Below are calculated density of states near the Fermi level, volume per atom and density for 9 crystals that contain aluminium. The values come from vdW-DF-cx calculations run in SIESTA.

```
crystal	DOS within 0.2 eV of the Fermi level (states/eV per atom)	volume per atom (Å³)	density (g/cm³)
AlIn2P3 (P-3m1)	0.5	19.553	4.947
AlGa2As2N (Cm)	0.0	18.794	4.864
VAlBi (P3_112)	0.6	18.551	8.560
HfAl3 (I4/mmm)	0.3	17.160	6.276
TiAl (P4/nmm)	0.9	16.373	3.796
TiTaAl3Co (Amm2)	0.5	14.773	6.907
Al3Pt5 (Cmmm)	0.3	14.643	14.975
Al3Rh5 (Cmmm)	0.7	13.645	9.059
AlIrBi2O6 (P4/mmm)	0.3	11.721	10.387
```

Density and volume per atom mostly move in opposite directions in this set. AlIn2P3 has a higher density than TiAl, 4.947 g/cm³ against 3.796 g/cm³, but a larger volume per atom, 19.553 Å³ against 16.373 Å³. This runs against the trend.

Why is AlIn2P3 denser than TiAl with more volume per atom? Its atoms are heavier on average, 58.3 u against 37.4 u. Al3Pt5 marks the upper end of the density range with 14.975 g/cm³, and TiAl the lower end with 3.796 g/cm³.